# A table of work function and surface energy for films with (11-20) faces

Take 18 films with (11-20) faces. Their work function and surface energy were worked out with PBE in Quantum ESPRESSO, and that is what the table shows.

| crystal | crystal structure | film | work function (eV) | surface energy (J/m²) |
|---|---|---|---|---|
| ZrHfN2(11-20) | P-6m2 | 6.3 Å | 3.81 | 2.394 |
| NbSiC2(11-20) | R3m | 8.0 Å | 3.97 | 1.686 |
| Zr3NbC4(11-20) | R-3m | 4.9 Å | 3.54 | 3.253 |
| ZrS(11-20) | WC type | 5.2 Å | 3.60 | 1.547 |
| TiSiN2(11-20) | R-3m | 8.3 Å | 4.17 | 2.154 |
| TiNbC(11-20) | P3m1 | 7.7 Å | 3.30 | 2.718 |
| Al5Ni2(11-20) | R-3m | 4.3 Å | 4.41 | 1.341 |
| Ni3Ir(11-20) | R-3m | 6.5 Å | 4.58 | 2.271 |
| AgAu(11-20) | WC type | 8.7 Å | 4.57 | 0.906 |
| NbN(11-20) | WC type | 10.4 Å | 4.07 | 2.853 |
| TaNbN2(11-20) | P-6m2 | 6.0 Å | 3.90 | 2.472 |
| Pb3Se2S(11-20) | P-3m1 | 6.5 Å | 4.32 | 0.507 |
| FeNiPt(11-20) | P3m1 | 4.0 Å | 4.72 | 1.996 |
| B3SbP2(11-20) | P3m1 | 10.2 Å | 4.74 | 1.146 |
| HfMoN2(11-20) | P-6m2 | 5.9 Å | 3.94 | 2.105 |
| Ag(11-20) | hcp | 4.4 Å | 4.27 | 0.889 |
| Al3B2As3P2(11-20) | R3m | 5.6 Å | 4.81 | 0.710 |
| TiAs(11-20) | P6_3/mmc | 9.1 Å | 4.23 | 1.373 |

Zr3NbC4(11-20) comes out with the highest surface energy in the table, 3.253 J/m², while Pb3Se2S(11-20) has the lowest, 0.507 J/m². Looking across the table, a higher surface energy tends to come with a smaller work function. The tendency does not hold for every pair. Ni3Ir(11-20) has the higher surface energy (2.271 J/m² against 1.547 J/m² for ZrS(11-20)), yet its work function of 4.58 eV is larger than that of ZrS(11-20), at 3.60 eV. The mean surface energy is 2.596 J/m² for the 5 crystals that contain niobium and 1.488 J/m² for all the rest.